### Debye temperature and mean nearest-neighbour distance of crystals of two elements: calculated values

The table lists the Debye temperature and mean nearest-neighbour distance of 16 crystals of two elements, which I calculated with PBE in GPAW 26.7.0. I list the mean atomic mass for reference. It comes from the formula, not from the calculations.

```
crystal,elastic Debye temperature (K),mean nearest-neighbour distance (Å),mean atomic mass (u)
CO2 (P4_12_12),1074,1.377,14.67
SiC (P-6m2),1065,1.770,20.05
Al3Co (Cu3Au type),526,2.686,34.97
Al3Cu (P4/mmm),459,2.666,36.12
Si2Ge (I4_1/amd),493,2.395,42.93
Si5Sn (P3m1),468,2.403,43.19
SiGe (Pm),444,2.406,50.36
SiGe (Pmma),446,2.410,50.36
GaAs (R-3m),311,2.494,72.32
LuAl2 (cubic Laves),377,2.897,76.31
TeSe5 (C2),138,2.454,87.08
PbCl2 (fluorite),158,3.055,92.70
CuRh3 (Cu3Au type),397,2.691,93.07
CoPd3 (Cu3Au type),336,2.733,94.55
CdTe (zinc blende),160,2.856,120.00
PtSn2 (fluorite),180,2.833,144.17
```

Of all entries, CO2 shows the highest Debye temperature, at 1074 K, while the lowest Debye temperature belongs to TeSe5, at 138 K. The Debye temperature and the mean atomic mass tend to run against each other: a higher Debye temperature mostly comes with a lower mean atomic mass. Compared with GaAs, CuRh3 has a higher Debye temperature (397 K against 311 K) and still a mean atomic mass that is higher (93.07 u against 72.32 u).